In this round I calculated density of states near the Fermi level, mean nearest-neighbour distance and formation energy for 14 crystals of space group Immm using VASP 6.6.1 with PBEsol, and I list the values here.

```
crystal,DOS within 0.2 eV of the Fermi level (states/eV per atom),mean nearest-neighbour distance (Å),formation energy (eV/atom)
TaMo3,0.462,2.72,-0.1232
NiRu3,1.110,2.44,0.3359
Ni2Pt,1.505,2.54,-0.0646
CuAg3Sn2,0.339,2.75,0.0259
TaNb2C3,0.328,2.22,-0.6547
ZrTi2N3,0.401,2.12,-1.9030
Ti2Nb3CN4,0.422,2.15,-1.3690
Zr2HfNb2N5,0.391,2.21,-1.6707
VAu2,1.095,2.75,-0.0101
Cu2Ru,1.030,2.48,0.3213
Y2AlNi2,0.737,2.63,-0.5439
Hf2TiC3,0.147,2.23,-0.9488
Al4Cu,0.402,2.71,-0.0317
NbCr4N5,0.683,2.03,-0.6632
```

I see a general tendency for a higher formation energy to go with a larger mean nearest-neighbour distance. The trend fails for NiRu3 and TaMo3. NiRu3 leads in formation energy, 0.3359 eV/atom to -0.1232 eV/atom, and yet its mean nearest-neighbour distance of 2.44 Å is smaller than the 2.72 Å of TaMo3.